**Mean nearest-neighbour distance, effective electron mass and band gap for a set of crystals that contain zinc**

Calculated values of the mean nearest-neighbour distance, effective electron mass and band gap follow for 7 crystals that contain zinc. The method is PW91, and the program is SIESTA.

```
crystal	structure	mean nearest-neighbour distance (Å)	electron mass (mₑ)	band gap (eV)
ZnIn2Se4	Aem2	2.562	0.1	0.876
MgZn3Cd2O6	Cm	2.029	0.1	0.683
MgZn2O3	P6_3mc	1.992	0.2	1.492
Mg2Zn2GeO5	R3m	2.022	0.3	0.764
ZnHgSe2O8	Pm	1.792	0.3	1.166
ZnSiO3	C2/m	1.782	0.3	2.757
KNaZn2F6	Fm-3m	2.206	0.5	3.867
```

- In the table, KNaZn2F6 has the largest band gap, at 3.867 eV, and MgZn3Cd2O6 has the smallest band gap, at 0.683 eV.
- The band gap and the effective electron mass tend to rise together.
- MgZn2O3 and Mg2Zn2GeO5 run against this tendency. MgZn2O3 has the larger band gap, 1.492 eV against 0.764 eV, but its effective electron mass, 0.2 mₑ, is smaller than the 0.3 mₑ of Mg2Zn2GeO5.
- Of the crystals in the table, 3 contain magnesium. Their mean band gap is 0.980 eV, against 2.167 eV for the remaining ones.

Calculations of this kind do not show whether all of these crystals can be made. Some of them exist only on paper.